For 12 crystals that contain oxygen I computed the band gaps with HSE06 in VASP 6.6.1. The table gives the results. Before these calculations, the structures were relaxed with r2SCAN. Only the mean atomic mass is not a calculated quantity here, since it follows from the formula.

| crystal | structure | mean atomic mass (u) | band gap (eV) |
|---|---|---|---|
| La2O3 | R-3c | 65.2 | 5.19 |
| Ba3Ti2SnO9 | Cmm2 | 51.4 | 3.91 |
| BaSrTi2O6 | P4mm | 41.7 | 3.29 |
| ScBiO3 | R-3c | 60.4 | 2.96 |
| V2WMoO10 | P-4 | 38.7 | 2.65 |
| CrW3O12 | Cm | 49.7 | 2.28 |
| W2MoO9 | P4/mmm | 50.6 | 0.79 |
| HfNbO4 | P2_12_12 | 55.9 | 0.00 |
| TaNbO4 | Cmmm | 56.3 | 0.00 |
| Ba2IrO4 | I4/mmm | 75.8 | 0.00 |
| Hf2O | CdI2 type | 124.3 | 0.00 |
| CuO | Cmce | 39.8 | 0.00 |

I find no clear link between the mean atomic mass and the band gap in this set. For Ba3Ti2SnO9 the mean atomic mass is 51.4 u and the band gap 3.91 eV. For W2MoO9 the mean atomic mass is similar at 50.6 u, but the band gap is clearly different at 0.79 eV.

These calculations do not show whether all of these crystals can be made, and some of them exist only on paper.